We calculated the bulk modulus, heat capacity at 300 K and lattice parameter a of 9 crystals with the half-Heusler structure with PET-OMAD-S, using UPET, and collect the results here.

| crystal | bulk modulus (GPa) | isobaric heat capacity at 300 K (J/(K·mol of atoms)) | a (Å) |
|---|---|---|---|
| LiMgSb | 37.13 | 23 | 6.593 |
| NaAlGe | 54.22 | 24 | 6.310 |
| MgAuSb | 70.47 | 25 | 6.453 |
| YNiBi | 87.37 | 24 | 6.391 |
| MgNiSb | 88.27 | 24 | 6.012 |
| LuPdSb | 90.26 | 25 | 6.445 |
| MgPtSb | 95.20 | 24 | 6.275 |
| ScAuSi | 122.63 | 23 | 6.121 |
| ZrPdSi | 138.77 | 23 | 6.031 |

Of all the crystals listed, ZrPdSi has the highest bulk modulus (138.77 GPa) and LiMgSb the lowest (37.13 GPa). In general, crystals with a larger lattice parameter a have a lower bulk modulus, although the relation is only approximate.

Compare LuPdSb and NaAlGe. The lattice parameter a is larger for LuPdSb (6.445 Å against 6.310 Å), but the bulk modulus of LuPdSb is higher (90.26 GPa against 54.22 GPa), contrary to the trend. With almost equal lattice parameter a (6.012 Å for MgNiSb, 6.031 Å for ZrPdSi), these two still differ clearly in bulk modulus: 88.27 GPa against 138.77 GPa.